## Computed substitution energy and distance to the site's neighbours across point defects in crystals that contain antimony

The table below lists the substitution energy and distance to the site's neighbours of 13 point defects in crystals that contain antimony. I calculate all values with PBEsol in the unnamed code.

```
crystal       crystal structure                                                                defect  substitution energy (eV)  mean distance to neighbours (Å)
La2Zn2SbAsO2               P4mm                                            Cd-doped, cell of 32 atoms                      0.26                             2.84
Cd2Sn2Sb3P                   C2                                            In-doped, cell of 32 atoms                      0.11                             2.74
ZnHgSn2Sb4                  I-4                                            Al-doped, cell of 32 atoms                     -0.12                             2.68
CuSbS2                     Pnma                                             W-doped, cell of 32 atoms                      2.05                             2.35
InSb                zinc blende                                            As-doped, cell of 32 atoms                     -0.14                             2.67
AlGaIn2SbAs3                 Pm                                            Zn-doped, cell of 32 atoms                      0.49                             2.48
AlGaIn2Sb4                 P3m1  Zn-doped, −2.4% biaxial strain in the (0001) plane, cell of 32 atoms                     -0.09                             2.59
Ga6In2Sb3As5               P3m1                                            Sn-doped, cell of 48 atoms                      0.28                             2.68
Ba2SrPt3Sb3                 R32                                            Sn-doped, cell of 36 atoms                      0.53                             2.60
MnSb                  NiAs type                                            Cr-doped, cell of 32 atoms                      0.24                             2.69
CoSbS                     P2_13                                             P-doped, cell of 48 atoms                      0.69                             2.34
Al2Ni12BiSb                Fmm2                                            Ga-doped, cell of 32 atoms                      0.45                             2.55
Ba2LaSbO6                   R-3                                            Mg-doped, cell of 40 atoms                      4.35                             2.20
```

Cd-doped La2Zn2SbAsO2 has the largest distance to the site's neighbours in the table, 2.84 Å, and Mg-doped Ba2LaSbO6 the smallest, 2.20 Å. The distance to the site's neighbours and the substitution energy mostly run against each other. A larger distance to the site's neighbours usually comes with a lower substitution energy. Against this tendency, Cd-doped La2Zn2SbAsO2 has a larger distance to the site's neighbours than As-doped InSb (2.84 Å against 2.67 Å) and yet a higher substitution energy (0.26 eV against -0.14 eV).